### Calculated minimum direct gap and ionisation energy of films with (11-20) faces

The table holds calculated minimum direct gap and ionisation energy for 9 films with (11-20) faces. The method was HSE06@PBE, and the program was GPAW. The atomic positions and cells had already been relaxed with PBE.

| crystal | crystal structure | film | minimum direct gap (eV) | ionisation energy (eV) |
|---|---|---|---|---|
| Li3LaSeC(11-20) | P3m1 | 10.1 Å | 1.817 | 3.25 |
| BaSrO2(11-20) | R-3m | 9.6 Å | 2.795 | 3.98 |
| GaInAsP(11-20) | R3m | 10.4 Å | 1.585 | 5.44 |
| AlBN2(11-20) | R3m | 7.2 Å | 3.546 | 5.76 |
| GaP(11-20) | wurtzite | 7.8 Å | 2.654 | 5.98 |
| GaAlP2(11-20) | P3m1 | 7.8 Å | 2.665 | 6.15 |
| GaAl3N4(11-20) | P3m1 | 7.9 Å | 3.569 | 6.54 |
| MgBeO2(11-20) | P3m1 | 9.1 Å | 5.103 | 6.73 |
| MgO(11-20) | P6_3/mmc | 3.5 Å | 4.545 | 6.81 |

The ionisation energy and the minimum direct gap mostly rise together. A crystal with a higher ionisation energy usually has a larger minimum direct gap. GaP(11-20) has a higher ionisation energy than BaSrO2(11-20) (5.98 eV against 3.98 eV). Yet its minimum direct gap is smaller: 2.654 eV against 2.795 eV. The tendency fails for GaAlP2(11-20) and AlBN2(11-20) too. For GaAlP2(11-20), the ionisation energy is 6.15 eV. For AlBN2(11-20), it is 5.76 eV. So GaAlP2(11-20) has the higher ionisation energy. But the minimum direct gap of GaAlP2(11-20) is 2.665 eV, and that of AlBN2(11-20) is 3.546 eV. The minimum direct gap of GaAlP2(11-20) is therefore smaller. 3 crystals in the table contain oxygen. Their mean minimum direct gap is 4.148 eV. The other crystals have a mean minimum direct gap of 2.639 eV. Of all the crystals, MgBeO2(11-20) has the largest minimum direct gap. It is 5.103 eV. At the other end stands GaInAsP(11-20), with 1.585 eV.